### Electron affinity, minimum direct gap and surface energy for a set of films with (001) faces

For 7 films with (001) faces, the table gives electron affinity, minimum direct gap and surface energy. The values come from PBE calculations that I run in VASP.

| crystal | crystal structure | film | electron affinity (eV) | minimum direct gap (eV) | surface energy (J/m²) |
|---|---|---|---|---|---|
| SnSe(001) | rock salt | 12.1 Å | 3.6 | 0.5 | 0.1 |
| PbF2(001) | Pnma | 15.7 Å | 2.1 | 4.6 | 0.2 |
| K3BrCl2(001) | Immm | 6.9 Å | 1.6 | 3.9 | 0.3 |
| TiWO4(001) | P2_1/c | 5.0 Å | 4.4 | 0.4 | 0.9 |
| YN(001) | rock salt | 12.3 Å | 3.0 | 0.2 | 1.0 |
| HfTiO4(001) | C2/m | 6.5 Å | 4.7 | 3.9 | 1.1 |
| GeSnO4(001) | P2_1/c | 7.5 Å | 6.6 | 0.9 | 1.2 |

On the whole, the surface energy rises with the electron affinity: where the electron affinity is larger, the surface energy tends to be higher too. Against this tendency, SnSe(001) has a larger electron affinity than K3BrCl2(001) (3.6 eV against 1.6 eV) and yet a lower surface energy (0.1 J/m² against 0.3 J/m²). The mean electron affinity is 5.2 eV among the crystals that contain oxygen (there are 3) and 2.6 eV among the others.